## Tabulated shear modulus, volume per atom and band gap of crystals that contain mercury

The table below lists the shear modulus, volume per atom and band gap of 13 crystals that contain mercury, calculated with r2SCAN+D3(BJ) in GPAW.

```
crystal             shear modulus (GPa)  volume per atom (Å³)  band gap (eV)
HgI2 (P4_2/nmc)                       6                41.169          1.557
HgTe (zinc blende)                   14                34.938          0.000
HgCdTe2 (P3m1)                       13                34.687          0.324
ZnHg2Te2S (P3m1)                     12                29.446          0.000
HgSe (zinc blende)                   12                29.333          0.000
HgCdSe2 (P-4m2)                      14                28.824          0.223
HgTe (rock salt)                     20                27.764          0.000
HgCl (I4/mmm)                         7                27.134          2.641
Mg3HgSe2S2 (P3m1)                    17                24.972          1.690
NaHgP (P6_3mc)                       15                24.810          0.000
Zn3HgSe2S2 (P3m1)                    26                22.288          1.224
LiMg2Hg (Heusler)                    35                18.660          0.000
LiHg (CsCl type)                     20                17.577          0.000
```

Of all entries, LiMg2Hg shows the highest shear modulus and HgI2 the lowest, with values of 35 GPa and 6 GPa. The shear modulus and the volume per atom tend to move in opposite directions: where the shear modulus is higher, the volume per atom is mostly smaller. The trend does not hold for HgTe (zinc blende) and HgCl. Although the shear modulus of HgTe (zinc blende) is higher, at 14 GPa compared with 7 GPa, its volume per atom is larger: 34.938 Å³ against 27.134 Å³.